Calculated values of the density of states near the Fermi level and work function are reported for 12 films that contain silicon. CP2K was used throughout, with PBE as the method. All calculations were performed on geometries previously relaxed with PBEsol.

| crystal | crystal structure | film | DOS within 0.2 eV of the Fermi level (states/eV per atom) | work function (eV) |
|---|---|---|---|---|
| NbSiAs(100) | P4/nmm | 5.2 Å | 0.80 | 4.6 |
| CoSi2(111) | fluorite | 12.3 Å | 0.52 | 5.0 |
| NbSi2(0001) | P6_422 | 11.0 Å | 0.75 | 4.2 |
| TiMoSi2(100) | Pmn2_1 | 7.9 Å | 0.71 | 4.3 |
| Zr6SiCN2(0001) | – | 10 Å, Si at the surface | 0.82 | 5.2 |
| PtRuRe2Si2(100) | Pmn2_1 | 7.9 Å | 0.70 | 5.1 |
| CoNi2Si6(001) | Immm | 5.7 Å | 0.53 | 5.0 |
| Zr2SiGe(100) | Pmn2_1 | 7.6 Å | 0.48 | 3.6 |
| Co2PtSi6(001) | Immm | 22.8 Å | 0.34 | 4.9 |
| TiSiGe(100) | C2/c | 4.2 Å | 0.65 | 4.4 |
| HfSi2(001) | Cmcm | 5.5 Å | 0.43 | 4.4 |
| W3Si4Ge2(100) | Fmm2 | 4.6 Å | 0.62 | 4.7 |

The work function ranges from 3.6 eV for Zr2SiGe(100) to 5.2 eV for Zr6SiCN2(0001). For the crystals in the table, the density of states near the Fermi level gives no clear indication of the work function. Averaged over the 3 crystals that contain germanium, the work function is 4.2 eV. For the rest of the table, the average is 4.7 eV.